Calculations with r2SCAN+rVV10 in the unnamed plane-wave code gave density of states near the Fermi level and distance to the site's neighbours for 13 point defects in crystals that contain platinum. The table collects the results.

| crystal | crystal structure | defect | DOS within 0.4 eV of the Fermi level (states/eV per atom) | mean distance to neighbours (Å) |
|---|---|---|---|---|
| HfPt3 | P6_3/mmc | Nb-doped, cell of 32 atoms | 0.24 | 2.81 |
| AgAu2Pt3 | C2 | 16.7% Li | 0.56 | 2.80 |
| Ga3Pt2 | P-3m1 | Au-doped, cell of 30 atoms | 0.21 | 2.78 |
| La8Pt5Ir | I-4 | 6.25% Hf | 0.78 | 2.76 |
| PtMo3 | Pm-3n | Co-doped, cell of 32 atoms | 0.95 | 2.73 |
| PtSn2 | fluorite | Ni-doped, cell of 24 atoms | 0.33 | 2.72 |
| NiPt3SiGe3 | Pm | 16.7% Pd | 0.28 | 2.71 |
| AlPt3 | I4/mcm | Ni-doped, cell of 32 atoms | 0.52 | 2.71 |
| PtSi | Pnma | Ag-doped, cell of 32 atoms | 0.24 | 2.70 |
| Ni3PtSi2Ge2 | Pm | 16.7% Cu | 0.31 | 2.64 |
| PtSeS | C2/m | 8.33% Sb | 0.14 | 2.62 |
| VPt3S8 | P-3m1 | Ta-doped, cell of 36 atoms | 0.38 | 2.46 |
| Ni3PtSi4 | Pm | Co-doped, cell of 32 atoms | 0.26 | 2.46 |

For Co-doped PtMo3 the distance to the site's neighbours is 2.73 Å, close to the 2.72 Å of Ni-doped PtSn2. The density of states near the Fermi level of Co-doped PtMo3, 0.95 states/eV per atom, differs clearly from the 0.33 states/eV per atom of Ni-doped PtSn2. No clear link between the distance to the site's neighbours and the density of states near the Fermi level appears in these data. The mean distance to the site's neighbours is 2.60 Å for crystals that contain nickel. There are 3 of them. The remaining crystals average 2.71 Å.